## Crystals that contain lithium: formation energy and net spin moment per atom

The table lists the formation energy and net spin moment per atom of 12 crystals that contain lithium, calculated with PBE+U in VASP 6.6.1. The column for mean atomic mass follows from the formula of each crystal and does not depend on the calculations.

\begin{tabular}{lrrr}
\hline
crystal & formation energy (eV/atom) & mean atomic mass (u) & net moment per atom (μB) \\
\hline
Li2Cr3O7 (P2\_1/m) & -2.054 & 23.5 & 0.50 \\
Li6FeO4 (P1) & -1.910 & 14.7 & 0.36 \\
LiCrGe2O6 (C2/c) & -2.227 & 30.0 & 0.30 \\
Li2NiAgO3 (Pm) & -1.230 & 32.6 & 0.21 \\
Na3Li5MnO6 (Cmc2\_1) & -1.856 & 17.0 & 0.20 \\
Li10Mn3F16 (R-3m) & -3.074 & 18.6 & 0.17 \\
Li4Nb3V5O16 (Cm) & -2.642 & 29.2 & 0.09 \\
Li5V8O16 (P-1) & -2.463 & 24.1 & 0.03 \\
LiMn2HgF7 (Imma) & -2.594 & 40.9 & 0.00 \\
LiVAlO4 (Imma) & -2.819 & 21.3 & 0.00 \\
Li3Ti2VO6 (C2/m) & -2.836 & 22.0 & 0.00 \\
Li2Ta2MnO7 (Cmcm) & -2.920 & 45.2 & 0.00 \\
\hline
\end{tabular}

As a tendency, the formation energy increases with the net spin moment per atom, so crystals with a larger net spin moment per atom mostly show a higher formation energy. Li10Mn3F16 goes against this tendency: its net spin moment per atom is larger than that of LiMn2HgF7 (0.17 μB against 0.00 μB), yet its formation energy is lower (-3.074 eV/atom against -2.594 eV/atom). The 4 crystals that contain vanadium have a mean net spin moment per atom of 0.03 μB, while the others have one of 0.22 μB. Some of the crystals considered here exist only on paper, and the calculations do not show whether all of them can be made.